A computational survey of band gaps in crystals of space group C2/m

The table lists the band gaps of 7 crystals of space group C2/m, calculated at the PBE0 level with the unnamed code. Structural relaxation preceded the present calculations and was carried out with PBE+D3(BJ). The mean atomic mass requires no calculation and is obtained from the chemical formula.

```
crystal,band gap (eV),mean atomic mass (u)
GePbF8,4.600,43.2
HfPtS4,1.918,83.6
MgCdCl4,6.067,46.4
AgSbCl4,3.591,61.9
GeSnF8,6.310,34.3
ZrHfS4,2.178,66.3
SiGeF8,7.337,25.3
```

The data indicate an inverse tendency: where the band gap is larger, the mean atomic mass is mostly lower. A counterexample is given by MgCdCl4 and GePbF8. With a band gap of 6.067 eV, MgCdCl4 exceeds GePbF8 (4.600 eV) in this respect, but its mean atomic mass, 46.4 u, is higher than the 43.2 u found for GePbF8.

The largest band gap in the table, 7.337 eV, belongs to SiGeF8, and the smallest, 1.918 eV, to HfPtS4. The 3 crystals that contain germanium have a mean band gap of 6.082 eV, compared with 3.438 eV for the remaining entries.